The following 8 crystals of space group Ima2 are listed with their formation energy, band gap and effective electron mass, as calculated in VASP 6.6.1 with PBEsol.

| crystal | formation energy (eV/atom) | band gap (eV) | electron mass (mₑ) |
|---|---|---|---|
| In2Pb2O5 | -1.32 | 1.14 | 0.407 |
| HfSnN2 | -0.86 | 1.51 | 0.417 |
| CO2 | -0.98 | 7.01 | 1.062 |
| Lu2SO2 | -3.04 | 2.20 | 0.447 |
| Sr2In2O5 | -2.20 | 0.98 | 0.300 |
| ZnCd3SeS3 | -0.63 | 0.90 | 0.106 |
| Al3InSbAs3 | -0.27 | 0.57 | 0.083 |
| InTlTeSe | -0.40 | 0.32 | 0.405 |

The highest formation energy belongs to Al3InSbAs3, at -0.27 eV/atom. The lowest belongs to Lu2SO2, at -3.04 eV/atom. Formation energy and band gap tend to move in opposite directions: where formation energy is higher, band gap is mostly smaller. The tendency does not hold for HfSnN2 and Sr2In2O5. Although the formation energy of HfSnN2 (-0.86 eV/atom) is higher than that of Sr2In2O5 (-2.20 eV/atom), its band gap (1.51 eV) is larger than that of Sr2In2O5 (0.98 eV).